Mean nearest-neighbour distance and electronic permittivity, computed for crystals that contain oxygen

The following table gives mean nearest-neighbour distance and electronic permittivity for 10 crystals that contain oxygen, as calculated by the unnamed code at the r2SCAN+D3(BJ)-ATM level.

```json
[
  {"crystal": "CdH2O2 (P-3m1)", "mean nearest-neighbour distance (Å)": 1.23, "electronic relative permittivity": 3.234},
  {"crystal": "SiGeO4 (P1)", "mean nearest-neighbour distance (Å)": 1.65, "electronic relative permittivity": 2.151},
  {"crystal": "GeO2 (I-42d)", "mean nearest-neighbour distance (Å)": 1.74, "electronic relative permittivity": 2.649},
  {"crystal": "Al2O3 (R-3c)", "mean nearest-neighbour distance (Å)": 1.85, "electronic relative permittivity": 3.053},
  {"crystal": "MgGeO3 (Cmcm)", "mean nearest-neighbour distance (Å)": 1.93, "electronic relative permittivity": 3.636},
  {"crystal": "ZrTiN2O (I4mm)", "mean nearest-neighbour distance (Å)": 1.93, "electronic relative permittivity": 6.458},
  {"crystal": "SrTiO3 (I4/mcm)", "mean nearest-neighbour distance (Å)": 2.09, "electronic relative permittivity": 5.640},
  {"crystal": "Sr4TiSnO8 (C2/m)", "mean nearest-neighbour distance (Å)": 2.11, "electronic relative permittivity": 4.003},
  {"crystal": "Sr2SnO4 (Cmce)", "mean nearest-neighbour distance (Å)": 2.15, "electronic relative permittivity": 3.633},
  {"crystal": "Ba2HfTiO6 (Fm-3m)", "mean nearest-neighbour distance (Å)": 2.17, "electronic relative permittivity": 5.038}
]
```

Of all entries, ZrTiN2O has the highest electronic permittivity, at 6.458, and SiGeO4 the lowest, at 2.151. A higher electronic permittivity mostly goes with a larger mean nearest-neighbour distance. The tendency does not hold for ZrTiN2O compared with Sr2SnO4. Although ZrTiN2O has the higher electronic permittivity (6.458, against 3.633 for Sr2SnO4), its mean nearest-neighbour distance of 1.93 Å is smaller than the 2.15 Å of Sr2SnO4. Mean electronic permittivity: 5.285 for the 4 crystals that contain titanium, 3.059 for the rest.